**Lattice parameter a and maximum zone-centre phonon frequency without LO shift of crystals of space group P-4m2**

This file holds lattice parameter a and maximum zone-centre phonon frequency without LO shift for 12 crystals of space group P-4m2. The values come from RPBE calculations run in SIESTA 5.4.2. Note on mean atomic mass: it is derived from the formula alone.

\begin{tabular}{lrrr}
\hline
crystal & a (Å) & max. phonon at Γ, no LO shift (cm⁻¹) & mean atomic mass (u) \\
\hline
B2PN & 2.92 & 912.02 & 16.7 \\
NbSiC2 & 3.24 & 679.70 & 36.3 \\
Al2AsP & 4.01 & 403.13 & 40.0 \\
AlInP2 & 4.08 & 397.46 & 50.9 \\
AlSbP2 & 4.07 & 372.95 & 52.7 \\
TaSiC2 & 3.25 & 706.12 & 58.3 \\
Al2SbAs & 4.27 & 349.87 & 62.7 \\
GaAlSb2 & 4.46 & 313.36 & 85.1 \\
ZrGe2Sn & 4.46 & 216.72 & 88.8 \\
NbGe2Sn & 4.37 & 251.35 & 89.2 \\
Ge2SnPb & 4.56 & 196.08 & 117.8 \\
Hg4TeS3 & 4.37 & 264.16 & 128.3 \\
\hline
\end{tabular}

Crystals with a larger lattice parameter a mostly have a lower maximum zone-centre phonon frequency without LO shift. There are exceptions. The trend does not hold for GaAlSb2 and NbGe2Sn. Lattice parameter a: 4.46 Å for GaAlSb2, 4.37 Å for NbGe2Sn. Maximum zone-centre phonon frequency without LO shift: 313.36 cm⁻¹ for GaAlSb2, 251.35 cm⁻¹ for NbGe2Sn. So GaAlSb2 has the larger lattice parameter a, but its maximum zone-centre phonon frequency without LO shift is higher. Among these crystals, the maximum zone-centre phonon frequency without LO shift of B2PN is highest, at 912.02 cm⁻¹. The maximum zone-centre phonon frequency without LO shift of Ge2SnPb is lowest, at 196.08 cm⁻¹.